The table reports substitution energy, distance to the site's neighbours and change in volume per atom for 19 arsenic-doped crystals. These values were not measured but calculated, with MACE-MPA-0 in MACE.

| crystal | crystal structure | defect | substitution energy (eV) | mean distance to neighbours (Å) | change in volume (%) |
|---|---|---|---|---|---|
| Ca2Au2Pb | P4/mbm | As-doped, cell of 30 atoms | -0.13 | 3.468 | -0.95 |
| YSi2 | I4_1/amd | As-doped, cell of 30 atoms | 0.07 | 2.441 | 0.90 |
| Ni2Pd2SiGe3 | Pm | As-doped, cell of 32 atoms | 0.41 | 2.600 | 1.11 |
| InN | wurtzite | As-doped, cell of 36 atoms | 0.76 | 2.536 | 3.36 |
| NiGe | Pnma | As-doped, cell of 32 atoms | 0.03 | 2.429 | 0.28 |
| Al6Ge5 | R-3c | As-doped, cell of 66 atoms | -0.54 | 2.667 | -0.05 |
| InPd5P | P4/mmm | As-doped, cell of 28 atoms | 0.55 | 2.505 | 1.13 |
| SiGe2 | Imma | As-doped, cell of 30 atoms | 0.06 | 2.504 | -0.12 |
| CdHgS2 | R3m | As-doped, cell of 28 atoms | 1.28 | 2.606 | 1.07 |
| TaN | WC type | As-doped, cell of 36 atoms | 4.84 | 2.413 | 3.37 |
| HfTi3N2 | Amm2 | As-doped, cell of 24 atoms | 3.86 | 2.394 | 5.70 |
| SnGeSiC | R3m | As-doped, cell of 28 atoms | 0.96 | 2.179 | -1.37 |
| ThSiS | I4/mmm | As-doped, cell of 30 atoms | -0.71 | 2.950 | 0.54 |
| CdS | I-4m2 | As-doped, −0.5% biaxial strain in the (001) plane, cell of 32 atoms | 1.45 | 2.592 | 0.91 |
| SiN2 | Pa-3 | As-doped, cell of 24 atoms | 3.95 | 1.967 | 2.71 |
| ZrTiSi2 | Pmc2_1 | As-doped, cell of 32 atoms | 0.15 | 2.688 | 0.39 |
| ThSeO | P4/nmm | As-doped, cell of 24 atoms | 2.27 | 3.282 | 0.33 |
| Hf3Nb5N8 | Pmm2 | As-doped, cell of 32 atoms | 5.18 | 2.442 | 4.29 |
| Si11Ge | P3m1 | As-doped, cell of 48 atoms | -0.04 | 2.445 | -0.28 |

The highest substitution energy in the table is found for As-doped Hf3Nb5N8 (5.18 eV), and the lowest substitution energy for As-doped ThSiS (-0.71 eV). In most cases, the substitution energy is higher where the change in volume per atom is larger. Counter to the trend, As-doped ThSiS shows a substitution energy of -0.71 eV, which is lower than the 0.96 eV found for As-doped SnGeSiC, even though As-doped ThSiS has the larger change in volume per atom (0.54 % against -1.37 %). Likewise, the change in volume per atom of As-doped Ni2Pd2SiGe3 is larger than that of As-doped ThSeO (1.11 % compared with 0.33 %), whereas its substitution energy is lower (0.41 eV against 2.27 eV). The 5 crystals that contain nitrogen have a mean substitution energy of 3.72 eV, compared with 0.41 eV for the remaining crystals.

The defects are treated as neutral, and their energies refer to atoms exchanged with the pure elements.